Band gaps of crystals of space group Pmm2

This table covers 11 crystals of space group Pmm2. The columns give band gaps, calculated with HSE06 using VASP 6.6.1. These calculations start from structures already relaxed with PBE. Unlike the other columns, the mean atomic mass follows from the formula and was not calculated.

```
crystal     mean atomic mass (u)  band gap (eV)
BaSrTiSnO6                 48.75           3.99
SiSn                       73.40           0.36
ZrHf2CrN4                  69.53           0.00
WMoO6                      46.97           1.21
Ba2SrTi3O9                 43.32           3.23
TiSnPb2O6                  67.70           3.10
GaSb7As4P4                 84.10           0.00
YScAlInN4                  41.46           2.55
CaCdSeS                    65.88           2.68
In2SbAs                   106.58           0.00
InBBiP                     91.40           0.00
```

The 3 crystals that contain titanium have a mean band gap of 3.44 eV. The others average 0.85 eV. Crystals with a higher mean atomic mass mostly have a smaller band gap. One exception involves BaSrTiSnO6 and YScAlInN4. Of the two, BaSrTiSnO6 has the higher mean atomic mass, 48.75 u to 41.46 u. Its band gap, at 3.99 eV, is larger than the 2.55 eV of YScAlInN4.